Crystals that contain indium: effective hole mass and effective electron mass

We look at 11 crystals that contain indium. Their effective hole mass and effective electron mass were calculated with LDA. The code was SIESTA. Unlike the other columns, the mean atomic mass is not computed. The formula gives it. Keep in mind that some of these crystals exist only on paper. The calculations do not show which ones can be made.

```
crystal      structure  hole mass (mₑ)  electron mass (mₑ)  mean atomic mass (u)
ScZn3InO6          R3m            1.53                0.24                 41.08
NbInO4            Cmmm            1.91                0.63                 45.29
AlIn2N3          I-4m2            0.25                0.11                 49.77
AlIn3N4           P3m1            0.20                0.07                 53.43
Ga4InAsP4          R3m            0.19                0.11                 59.25
HfInCuO4          Imma            2.09                0.58                 60.12
Ga2In3As2P3       Imm2            0.10                0.04                 72.67
Ga4In4Se5S3         Pm            0.17                0.10                 76.83
ZnGaInSe4          I-4            0.21                0.10                 80.83
In2SeS           P-3m1            0.14                0.08                 85.17
ZnIn2Te4           I-4            0.15                0.08                115.06
```

Effective hole mass and effective electron mass tend to go together. Where the effective hole mass is larger, the effective electron mass is usually larger too. The tendency does not hold for AlIn3N4 and Ga4In4Se5S3. The effective hole mass is 0.20 mₑ for AlIn3N4 and 0.17 mₑ for Ga4In4Se5S3. The effective electron mass is 0.07 mₑ for AlIn3N4 and 0.10 mₑ for Ga4In4Se5S3, so smaller for AlIn3N4. The effective hole mass ranges from 0.10 mₑ for Ga2In3As2P3 to 2.09 mₑ for HfInCuO4.